**Table of Young's modulus and mean nearest-neighbour distance for crystals of space group Pm-3m**

Here 8 crystals of space group Pm-3m are listed with Young's modulus and mean nearest-neighbour distance. These values were calculated in SIESTA with PBE. The mean atomic mass is not a calculated result. It follows from the formula.

| crystal | mean atomic mass (u) | Young's modulus (GPa) | mean nearest-neighbour distance (Å) |
|---|---|---|---|
| Zn3CdO4 | 46.6 | 166.04 | 2.228 |
| Hf4CN3 | 96.0 | 435.31 | 2.289 |
| Sc3InN4 | 38.2 | 310.36 | 2.291 |
| Sc3SnC | 53.1 | 194.11 | 2.457 |
| Na3AuO | 56.4 | 58.90 | 2.499 |
| Sc3GeSn | 65.2 | 96.25 | 2.721 |
| Mg3GaAs | 43.5 | 34.82 | 2.734 |
| K4H3Br | 29.9 | 22.20 | 3.086 |

The Young's modulus ranges from 22.20 GPa for K4H3Br to 435.31 GPa for Hf4CN3. In most pairs of crystals, the one with the larger mean nearest-neighbour distance has the lower Young's modulus. The tendency fails for Sc3InN4 and Zn3CdO4. The mean nearest-neighbour distance is 2.291 Å for Sc3InN4 and 2.228 Å for Zn3CdO4. The Young's modulus is 310.36 GPa for Sc3InN4 and 166.04 GPa for Zn3CdO4, so that of Sc3InN4 is higher.